### Density of states near the Fermi level and work function of films with (010) faces

For 11 films with (010) faces, the table gives density of states near the Fermi level and work function. The values come from optB88-vdW calculations run in SIESTA. The crystal structures were relaxed beforehand with PBEsol.

| crystal | crystal structure | film | DOS within 0.2 eV of the Fermi level (states/eV per atom) | work function (eV) |
|---|---|---|---|---|
| CoNiPt(010) | Imm2 | 8.9 Å | 1.289 | 4.95 |
| NiPtSiGe(010) | P2_1/m | 5.3 Å | 0.548 | 4.76 |
| Ti2SiGe(010) | P-6m2 | 5.2 Å | 0.892 | 3.71 |
| NbWO4(010) | Cmmm | 10.6 Å | 0.456 | 4.75 |
| MgSb2(010) | P2_1/m | 10.1 Å | 0.245 | 3.91 |
| Ti3CrN4(010) | C2/m | 5.9 Å | 0.480 | 3.58 |
| WMoSi4(010) | Cmmm | 15.7 Å | 0.281 | 4.52 |
| PtIrSi2(010) | Pmc2_1 | 18.1 Å | 0.172 | 4.79 |
| W4Mo(010) | Fmmm | 6.7 Å | 0.938 | 4.64 |
| TiPdSi2(010) | Pmc2_1 | 9.5 Å | 0.544 | 4.67 |
| TaNbAsP(010) | Imm2 | 8.5 Å | 0.704 | 4.52 |

No clear trend links work function to density of states near the Fermi level in this set. CoNiPt(010) and PtIrSi2(010) mark the two ends of the range in density of states near the Fermi level, with 1.289 states/eV per atom and 0.172 states/eV per atom.